For 10 crystals that contain cadmium, the table reports band gap and mean nearest-neighbour distance. All entries come from PBE calculations run in VASP.

| crystal | band gap (eV) | mean nearest-neighbour distance (Å) |
|---|---|---|
| CdCu2Sn (P-6m2) | 0.0 | 2.61 |
| Mg3Cd4O7 (R3m) | 0.0 | 2.09 |
| Cd4CI4 (I4/mmm) | 0.0 | 2.82 |
| Ca2CdCuS4 (P4/mmm) | 0.0 | 2.76 |
| Zn3Cd3Se2C2 (Cmm2) | 0.0 | 2.29 |
| Cd2TeS (P-4m2) | 0.5 | 2.67 |
| Zn4CdS5 (R3m) | 1.5 | 2.37 |
| LiCdF3 (cubic perovskite) | 2.6 | 2.39 |
| Cd4TeS3 (P-43m) | 0.7 | 2.62 |
| MgCdSn2O4 (P3m1) | 0.0 | 2.14 |

Cd4CI4 has the largest mean nearest-neighbour distance in the table, at 2.82 Å, and Mg3Cd4O7 the smallest, at 2.09 Å. No clear relation between mean nearest-neighbour distance and band gap appears in this table. Close in mean nearest-neighbour distance, at 2.37 Å and 2.39 Å, the crystals Zn4CdS5 and LiCdF3 still differ markedly in band gap, with 1.5 eV and 2.6 eV.